# Table of band gap, effective hole mass and effective electron mass for crystals of four elements

Calculations with LAK, performed in VASP, provide the band gap, effective hole mass and effective electron mass of the 9 crystals of four elements shown below. The crystal structures were relaxed beforehand with PBEsol. Whether every one of these crystals can actually be made is not settled by such calculations. Some are known only on paper.

\begin{tabular}{lrrr}
\hline
crystal & band gap (eV) & hole mass (mₑ) & electron mass (mₑ) \\
\hline
ZnCd5SeS5 (P3m1) & 1.66 & 0.5 & 0.2 \\
ScGaInN3 (P3m1) & 2.39 & 0.7 & 0.5 \\
Y6ScInN8 (P2/m) & 1.08 & 0.5 & 0.3 \\
SrLi4Se2I2 (P4/mmm) & 2.50 & 0.8 & 0.6 \\
BaZrPb2O7 (Imma) & 1.01 & 1.0 & 0.3 \\
NaInICl (P4/mmm) & 1.17 & 0.2 & 0.2 \\
ZrSnPb2O6 (Cm) & 3.25 & 0.7 & 0.4 \\
LuYSi2O7 (C2) & 5.49 & 2.6 & 0.5 \\
ZrHfGe2O8 (P-4m2) & 3.88 & 4.5 & 0.5 \\
\hline
\end{tabular}

- Among these crystals, LuYSi2O7 shows the largest band gap (5.49 eV), while BaZrPb2O7 shows the smallest (1.01 eV).
- There is a general tendency for the band gap to be larger when the effective electron mass is larger.
- The tendency does not hold for ScGaInN3 and ZrSnPb2O6: ScGaInN3 has the larger effective electron mass of the two, 0.5 mₑ against 0.4 mₑ, but its band gap, 2.39 eV, is smaller than that of ZrSnPb2O6, 3.25 eV.
- A mean band gap of 3.41 eV is found for the 4 crystals that contain oxygen, against 1.76 eV for all others in the table.